The table lists effective electron mass, minimum optical phonon frequency and maximum zone-centre phonon frequency without LO shift for 9 crystals that contain sulfur. All values were calculated at the PBE+D4 level with CP2K 2026.2.

```
crystal,structure,electron mass (mₑ),min. optical phonon at Γ (cm⁻¹),"max. phonon at Γ, no LO shift (cm⁻¹)"
Al2SeS,P-6m2,0.81,27.48,488
Al4TeSe2S,P3m1,0.45,22.68,464
Li4SeS,R-3m,0.43,112.82,424
La2Se2S,P-6m2,0.67,-76.11,326
Zn3HgSe2S2,P3m1,0.09,26.51,325
ZnHgS2,P-4m2,0.07,41.04,299
CdS,wurtzite,0.13,37.15,295
In2SeS,P-6m2,0.09,21.42,276
Cd2SeS,P3m1,0.08,30.15,262
```

The data show a general tendency for maximum zone-centre phonon frequency without LO shift to increase as effective electron mass increases. In2SeS and ZnHgS2 do not follow this tendency. The effective electron mass of In2SeS is larger (0.09 mₑ vs. 0.07 mₑ), yet its maximum zone-centre phonon frequency without LO shift is lower than that of ZnHgS2 (276 cm⁻¹ vs. 299 cm⁻¹). The largest effective electron mass in the table is that of Al2SeS (0.81 mₑ), the smallest that of ZnHgS2 (0.07 mₑ). In the phonon tables, imaginary frequencies are listed as negative numbers. Any such entry indicates that the structure is not stable in this form.